# Change in volume per atom, distance to the site's neighbours and substitution energy of point defects in crystals that contain sulfur

Here 14 point defects in crystals that contain sulfur are set side by side by their change in volume per atom, distance to the site's neighbours and substitution energy. Every value was computed with PBEsol using Quantum ESPRESSO.

\begin{tabular}{lrrrrr}
\hline
crystal & crystal structure & defect & change in volume (\%) & mean distance to neighbours (Å) & substitution energy (eV) \\
\hline
Zn3Hg3Se2S4 & P3m1 & Br-doped, cell of 36 atoms & 1.21 & 2.92 & -0.032 \\
Hg2TeS & P3m1 & Cd-doped, cell of 36 atoms & -0.12 & 2.71 & -0.593 \\
Zn6SeS5 & P3m1 & Br-doped, cell of 48 atoms & 1.68 & 2.63 & 1.875 \\
Cd2HgSeS2 & P3m1 & In-doped, cell of 24 atoms & 1.34 & 2.59 & 0.341 \\
In2S3 & R-3c & Ge-doped, cell of 30 atoms & -0.64 & 2.54 & 1.277 \\
CdHgSeS & P3m1 & P-doped, cell of 36 atoms & -0.88 & 2.47 & 1.787 \\
Cu2ZnSnS4 & I-42m & Ag-doped, cell of 32 atoms & 0.81 & 2.45 & 1.410 \\
CdS & R3m & Au-doped, −0.75\% biaxial strain in the (111) plane, cell of 32 atoms & -0.51 & 2.45 & 2.310 \\
MgZn2S3 & R3m & Ga-doped, cell of 24 atoms & 1.99 & 2.44 & 1.482 \\
TiS2 & I4\_1/amd & Nb-doped, cell of 24 atoms & -0.49 & 2.44 & 0.755 \\
MgMnS3 & R-3 & V-doped, cell of 30 atoms & 0.43 & 2.34 & -0.557 \\
Zn3Cd3TeS5 & P3m1 & Al-doped, cell of 36 atoms & 1.39 & 2.33 & 0.540 \\
VBS4 & I-4 & Ti-doped, cell of 30 atoms & 0.50 & 2.28 & -0.166 \\
ScBS3 & I-4m2 & Si-doped, cell of 25 atoms & 2.59 & 2.21 & -1.651 \\
\hline
\end{tabular}

- P-doped CdHgSeS has the smallest change in volume per atom in the table (−0.88 %), and Si-doped ScBS3 the largest (2.59 %).
- Comparing the change in volume per atom with the distance to the site's neighbours reveals no obvious pattern among these crystals.
- A mean change in volume per atom of 1.42 % for the 5 crystals that contain zinc stands against 0.25 % for all the others.

Each defect is neutral, and its energy is given for atoms traded with the pure elements.